This table holds maximum shift of a host atom, maximum gap near the Fermi level and defect formation energy of 6 point defects in crystals that contain tellurium, all worked out by calculation in the unnamed code with r2SCAN.

| crystal | crystal structure | defect | max. shift of a host atom (Å) | max. gap near the Fermi level (eV) | defect formation energy (eV) |
|---|---|---|---|---|---|
| Pb2TeSe | C2/m | Se vacancy (site 2 of 2), cell of 35 atoms | 0.07 | 0.201 | 2.733 |
| Sn4TeS7 | – | S vacancy (site 3 of 3), sheet, cell of 35 atoms | 0.32 | 1.194 | 2.636 |
| ZnBeTeSe | Pmm2 | Te interstitial, cell of 33 atoms | 1.43 | 1.860 | 2.913 |
| SnPb4TeSe4 | Cm | Pb vacancy (site 4 of 4), cell of 29 atoms | 0.28 | 0.820 | 1.793 |
| Ge3SnTe3Se | Pm | Ge vacancy (site 2 of 3), cell of 31 atoms | 0.47 | 0.381 | 0.127 |
| Pb2TeO5 | C2/m | Te-on-Pb antisite (site 2 of 2), cell of 32 atoms | 1.15 | 1.939 | 0.348 |

Of the crystals listed, the Te-on-Pb antisite in Pb2TeO5 has the largest maximum gap near the Fermi level (1.939 eV). The smallest belongs to the Se vacancy in Pb2TeSe (0.201 eV). On the whole, the maximum gap near the Fermi level is larger where the maximum shift of a host atom is larger. Not every pair follows the tendency. The Te interstitial in ZnBeTeSe has a larger maximum shift of a host atom than the Te-on-Pb antisite in Pb2TeO5 (1.43 Å and 1.15 Å), but its maximum gap near the Fermi level is smaller (1.860 eV and 1.939 eV). All defects are taken as neutral, with energies referred to the pure elements as the source and sink of atoms.